**Lattice parameter a and basal-plane lattice thermal conductivity at 300 K for a set of crystals with the wurtzite structure**

The table lists the lattice parameter a and basal-plane lattice thermal conductivity at 300 K of 9 crystals with the wurtzite structure. All values were calculated with r2SCAN in the unnamed code.

```json
[
  {"crystal": "BeO", "a (Å)": 2.69, "basal-plane lattice thermal conductivity at 300 K (W/(m K))": 377},
  {"crystal": "AlN", "a (Å)": 3.11, "basal-plane lattice thermal conductivity at 300 K (W/(m K))": 345},
  {"crystal": "GaN", "a (Å)": 3.18, "basal-plane lattice thermal conductivity at 300 K (W/(m K))": 234},
  {"crystal": "InN", "a (Å)": 3.55, "basal-plane lattice thermal conductivity at 300 K (W/(m K))": 124},
  {"crystal": "ZnS", "a (Å)": 3.81, "basal-plane lattice thermal conductivity at 300 K (W/(m K))": 38},
  {"crystal": "AlP", "a (Å)": 3.87, "basal-plane lattice thermal conductivity at 300 K (W/(m K))": 99},
  {"crystal": "GaAs", "a (Å)": 3.99, "basal-plane lattice thermal conductivity at 300 K (W/(m K))": 39},
  {"crystal": "GaSb", "a (Å)": 4.32, "basal-plane lattice thermal conductivity at 300 K (W/(m K))": 31},
  {"crystal": "CdSe", "a (Å)": 4.34, "basal-plane lattice thermal conductivity at 300 K (W/(m K))": 8}
]
```

The basal-plane lattice thermal conductivity at 300 K tends to fall as the lattice parameter a rises. Some crystals do not follow this. Compare AlP with ZnS. The lattice parameter a of AlP is larger, at 3.87 Å versus 3.81 Å. Its basal-plane lattice thermal conductivity at 300 K, at 99 W/(m K) versus 38 W/(m K), is higher all the same. The 3 crystals that contain nitrogen have a mean lattice parameter a of 3.28 Å. The others have a mean of 3.84 Å.